Using VASP with PBE+D3(BJ), we calculated the minimum optical phonon frequency and density of 6 crystals of space group P-4m2 that contain bromine. The table summarizes the values.

```
crystal    min. optical phonon at Γ (cm⁻¹)  density (g/cm³)
CuAuBr2                              -84.3              7.6
CuHgBr2                              -74.2              6.8
CuAgBr2                              -52.7              5.8
CdHgI2Br2                             10.5              5.5
LiCuBr2                               75.9              4.4
LiAlBr4                               10.1              4.0
```

The density and the minimum optical phonon frequency mostly move in opposite directions. A crystal with a higher density usually has a lower minimum optical phonon frequency. One exception: CdHgI2Br2 has a higher density than LiAlBr4 (5.5 g/cm³ against 4.0 g/cm³), while the minimum optical phonon frequency of CdHgI2Br2 is higher (10.5 cm⁻¹ against 10.1 cm⁻¹). The highest minimum optical phonon frequency in the table belongs to LiCuBr2 (75.9 cm⁻¹), and the lowest belongs to CuAuBr2 (-84.3 cm⁻¹). In the phonon table, a negative frequency stands for an imaginary frequency. Where one appears, the structure is not stable in this form.